Densities across crystals that contain selenium

Computed with r2SCAN+rVV10 (VASP): densities for 10 crystals that contain selenium. Mean atomic mass comes straight from the formula, not from the calculations. Some of these crystals exist only on paper, and calculations of this kind can't show which of them can be made.

```
crystal      structure  mean atomic mass (u)  density (g/cm³)
ZrTiSe4           P2/m                    76            5.262
NbReSe2S2         P3m1                    84            6.945
Mg3CdSeS3          R3m                    45            3.133
Cd2TeSe           R-3m                   108            7.106
NaAsSe2           R-3m                    64            4.685
ZrSeS            P-3m1                    67            4.614
MgZn2CdSeS3         Cm                    55            4.131
HgAsSe2           R-3m                   108            7.878
CdSe              Cmcm                    96            6.419
Mo4Se7S             Cm                    81            6.573
```

HgAsSe2 tops the table in density with 7.878 g/cm³, while Mg3CdSeS3 sits at the bottom with 3.133 g/cm³. The mean atomic mass and the density tend to move together: higher mean atomic mass, higher density. One exception is ZrSeS. Its mean atomic mass is higher than that of NaAsSe2 (67 u vs 64 u), but its density is lower (4.614 g/cm³ vs 4.685 g/cm³). For reference: density = mean atomic mass / volume per atom, and with u and Å³ the result times 1.6605 is in g/cm³.